**Point defects in crystals that contain selenium: distance to the site's neighbours and change in volume per atom**

Calculations with PET-OMat-S in UPET provide the distance to the site's neighbours and change in volume per atom of the 8 point defects in crystals that contain selenium gathered in the table below.

\begin{tabular}{lrrrr}
\hline
crystal & crystal structure & defect & mean distance to neighbours (Å) & change in volume (\%) \\
\hline
Sr5TeSe4 & I4/m & As-doped, cell of 40 atoms & 3.1128 & 0.57 \\
Ca2TeSe & P4/mmm & As-doped, cell of 32 atoms & 3.0493 & 0.50 \\
Cd3Hg2Te3Se2 & R3m & Bi-doped, cell of 30 atoms & 2.8699 & 0.47 \\
Cd2SeS & P4/mmm & 12.5\% As & 2.8540 & 0.96 \\
Zn2SeS & P3m1 & 16.7\% Al & 2.5311 & 2.37 \\
Cd5Se4S & R3m & 20\% Al & 2.5240 & -2.04 \\
Na2H6SeSO10 & P1 & Hg-doped, cell of 40 atoms & 2.5115 & 0.38 \\
Al4Te2SeS & Pm & P-doped, cell of 32 atoms & 2.3246 & 0.61 \\
\hline
\end{tabular}

The largest distance to the site's neighbours in the table belongs to As-doped Sr5TeSe4 and the smallest to P-doped Al4Te2SeS, the two values being 3.1128 Å and 2.3246 Å. If one sets the change in volume per atom against the distance to the site's neighbours, no consistent pattern emerges for these crystals. Grouping the crystals shows a mean distance to the site's neighbours of 2.5490 Å for the 5 that contain sulfur, set against 3.0107 Å for all the others. Zn2SeS with 16.7% Al, with a distance to the site's neighbours of 2.5311 Å, and Cd5Se4S with 20% Al, with 2.5240 Å, are hardly to be told apart by this measure, but their changes in volume per atom, 2.37 % and -2.04 %, are clearly different.